**Mean nearest-neighbour distance and density of states near the Fermi level: calculated values for crystals that contain nitrogen**

The table lists the mean nearest-neighbour distance and density of states near the Fermi level of 12 crystals that contain nitrogen, calculated with PBEsol in the unnamed plane-wave code. The mean atomic mass is not a calculated result. It follows directly from the chemical formula.

```
crystal,mean atomic mass (u),mean nearest-neighbour distance (Å),DOS within 0.2 eV of the Fermi level (states/eV per atom)
YTaN2 (P6_3/mmc),74.5,2.25,0.04
Zr4CN3 (C2/m),52.4,2.27,0.28
Nb2AlN (P6_3/mmc),56.7,2.34,0.29
TaNbRuN3 (Amm2),69.5,2.15,0.35
Hf2TiTaN2 (Amm2),102.3,2.12,0.41
TaVN2 (Cm),65.0,1.91,0.42
HfVCN (R3m),63.9,2.14,0.44
ZrV3CN3 (Amm2),37.3,2.02,0.47
ZrW2MoN2 (Amm2),97.1,2.06,0.61
W2N (rutile),127.2,2.01,0.62
Ta2WMoN4 (Cm),87.2,1.96,0.68
LaVBN (P4/nmm),53.7,1.96,0.75
```

With some exceptions, the crystals with higher densities of states near the Fermi level are those with smaller mean nearest-neighbour distances. ZrW2MoN2 and TaVN2 run against this tendency. Although the density of states near the Fermi level of ZrW2MoN2 is higher, 0.61 states/eV per atom as against 0.42 states/eV per atom, its mean nearest-neighbour distance (2.06 Å) is larger than that of TaVN2 (1.91 Å). The density of states near the Fermi level is highest for LaVBN (0.75 states/eV per atom) and lowest for YTaN2 (0.04 states/eV per atom). Of the crystals in the table, 3 contain tungsten. Their mean density of states near the Fermi level is 0.64 states/eV per atom, against 0.38 states/eV per atom for the remaining crystals.